We calculate the density, volume per atom and band gap of 7 crystals that contain oxygen with PBEsol, using VASP 6.6.1, and collect the results in the table below. We compute the mean atomic mass from the formula rather than from the simulations.

```
crystal	structure	density (g/cm³)	volume per atom (Å³)	band gap (eV)	mean atomic mass (u)
CaZrHfPbO6	I-4	7.66	13.3	3.33	61
Ba4Zr2HfPbO12	I4/mmm	7.37	14.8	2.63	65
Zr2SiGeO8	Pmm2	5.49	10.4	1.69	34
Sr2CaWO6	Fm-3m	5.86	14.0	2.77	50
YNbGe2O8	I-4	5.98	10.5	2.87	38
Na2TiO3	Immm	3.71	10.6	1.37	24
Cd2Os2O7	Fd-3m	9.01	12.0	0.00	65
```

Sorting by mean atomic mass, we find that the density mostly rises along with it. Ba4Zr2HfPbO12 departs from this tendency. Its mean atomic mass is higher than that of CaZrHfPbO6 (65 u against 61 u), but its density is lower (7.37 g/cm³ against 7.66 g/cm³). The lower density of Ba4Zr2HfPbO12 compared with CaZrHfPbO6 comes from the room its atoms take up. Its volume per atom is 14.8 Å³, that of CaZrHfPbO6 is 13.3 Å³, and this difference more than offsets the heavier atoms of Ba4Zr2HfPbO12. Cd2Os2O7 gives the highest density, 9.01 g/cm³. At the other end, Na2TiO3 gives 3.71 g/cm³.